**Crystals of space group P4/mmm, calculated effective electron mass and minimum direct gap**

The table lists effective electron mass and minimum direct gap for 10 crystals of space group P4/mmm, calculated with r2SCAN in VASP. All calculations used structures relaxed earlier with PBEsol.

| crystal | electron mass (mₑ) | minimum direct gap (eV) |
|---|---|---|
| K2LiBiCl6 | 0.22 | 1.9 |
| Sr2HfPbO6 | 0.24 | 1.8 |
| KScSn2O6 | 0.29 | 2.8 |
| Cs2TaNbO6 | 0.43 | 1.7 |
| Ba3Hf2SnO9 | 0.46 | 3.6 |
| BaSrZr2O6 | 0.50 | 4.1 |
| Ba2ScTaO6 | 0.61 | 3.3 |
| La2ScGaO6 | 0.62 | 3.4 |
| Lu2YBiO6 | 0.63 | 0.7 |
| Ti2SnPb3O9 | 0.75 | 2.1 |

The minimum direct gap does not follow the effective electron mass in any clear way here. The effective electron mass hardly separates La2ScGaO6 (0.62 mₑ) from Lu2YBiO6 (0.63 mₑ), while the minimum direct gap does, at 3.4 eV and 0.7 eV.

Whether all of these crystals can be made does not follow from the calculations. Some are known only on paper.